**Table of calculated change in volume per atom, distance to the site's neighbours and maximum gap near the Fermi level for point defects in crystals that contain nitrogen**

For 8 point defects in crystals that contain nitrogen, the change in volume per atom, distance to the site's neighbours and maximum gap near the Fermi level were calculated with r2SCAN. The calculations were performed with the unnamed plane-wave code, and the results are collected in the table.

| crystal | crystal structure | defect | change in volume (%) | mean distance to neighbours (Å) | max. gap near the Fermi level (eV) |
|---|---|---|---|---|---|
| Cu3N | ReO3 type | Mg-doped, cell of 32 atoms | 0.5 | 1.98 | 0.2 |
| YScInN3 | I4mm | C-doped, cell of 30 atoms | 1.0 | 2.38 | 0.4 |
| Hf3N4 | I-43d | Y-doped, cell of 28 atoms | 1.6 | 2.41 | 1.5 |
| BaHfN2 | P4/nmm | Ta-doped, cell of 32 atoms | −0.8 | 2.07 | 1.3 |
| GaN | zinc blende | As-doped, cell of 32 atoms | 2.2 | 2.12 | 1.4 |
| AlIn5N6 | P3m1 | Se-doped, cell of 36 atoms | 4.2 | 2.59 | 0.2 |
| Al3GaIn2N6 | P3m1 | Se-doped, cell of 36 atoms | 5.2 | 2.48 | 1.3 |
| YSc3AlN5 | Cm | Mg-doped, cell of 30 atoms | −0.4 | 2.30 | 0.9 |

In general, a larger change in volume per atom is accompanied by a larger distance to the site's neighbours. An exception to this trend is As-doped GaN: its change in volume per atom is larger than that of C-doped YScInN3 (2.2 % vs 1.0 %), yet its distance to the site's neighbours is smaller (2.12 Å vs 2.38 Å).